**Computed distance to the site's neighbours and change in volume per atom across niobium-doped crystals**

We report the distance to the site's neighbours and change in volume per atom of 17 niobium-doped crystals, calculated at the MACE-MPA-0 level with MACE.

```
crystal   crystal structure                      defect  mean distance to neighbours (Å)  change in volume (%)
TiO2               I4_1/amd  Nb-doped, cell of 30 atoms                            2.014                   2.2
HfO2               P4_2/nmc  Nb-doped, cell of 24 atoms                            1.951                  −0.4
OsSb2                  Pnnm  Nb-doped, cell of 24 atoms                            2.760                   1.6
Zr3HfO8               I-42m  Nb-doped, cell of 24 atoms                            1.939                  −0.8
ZrZnNi4               F-43m  Nb-doped, cell of 24 atoms                            2.807                  −1.3
TaAl3                I4/mmm  Nb-doped, cell of 36 atoms                            2.794                   0.1
Co                      fcc  Nb-doped, cell of 27 atoms                            2.563                   2.5
InN                wurtzite  Nb-doped, cell of 36 atoms                            2.012                   0.3
Ta                      bcc  Nb-doped, cell of 32 atoms                            2.866                   0.0
HfTiN2               P4/mmm  Nb-doped, cell of 32 atoms                            2.240                  −0.3
VZn3             Cu3Au type  Nb-doped, cell of 32 atoms                            2.760                   1.4
La2Ti2O7             Cmc2_1  Nb-doped, cell of 44 atoms                            1.990                   1.7
Ir3RuO8                Cmmm  Nb-doped, cell of 24 atoms                            2.018                   1.4
VNiSi          half-Heusler  Nb-doped, cell of 24 atoms                            2.430                   1.5
CoSi2              fluorite  Nb-doped, cell of 24 atoms                            2.380                   2.8
Fe2MoB4                Immm  Nb-doped, cell of 35 atoms                            2.387                   0.8
BiVO4              I4_1/amd  Nb-doped, cell of 36 atoms                            1.866                   1.6
```

Nb-doped Ta shows the largest distance to the site's neighbours in the table, at 2.866 Å, while Nb-doped BiVO4 shows the smallest, at 1.866 Å. In this table, the change in volume per atom and the distance to the site's neighbours show no clear relation. For the 6 crystals that contain oxygen, the distance to the site's neighbours averages 1.963 Å. The other crystals average 2.545 Å.